The values in the table were not taken from experiment but calculated with PET-OMat-S in UPET: they gave the lattice parameter a and density of 11 crystals of space group Pa-3 that contain tellurium. The column for mean atomic mass did not come from the calculations. It was worked out from the formula.

```
crystal   a (Å)  mean atomic mass (u)  density (g/cm³)
MoTe2    6.7363                 117.0            7.630
MgTe2    7.1111                  93.2            5.163
FeTe2    6.2906                 103.7            8.300
ReTe2    6.5591                 147.1           10.390
TaTe2    6.9062                 145.4            8.795
RuTe2    6.4537                 118.8            8.804
WTe2     6.7215                 146.3            9.603
RhTe2    6.5232                 119.4            8.569
IrTe2    6.5408                 149.1           10.620
MnTe2    6.3581                 103.4            8.014
PdTe2    6.6887                 120.5            8.027
```

Reading down the column, we found the largest lattice parameter a for MgTe2 (7.1111 Å) and the smallest lattice parameter a for FeTe2 (6.2906 Å). Comparing the columns for density and lattice parameter a revealed no clear tendency in either direction.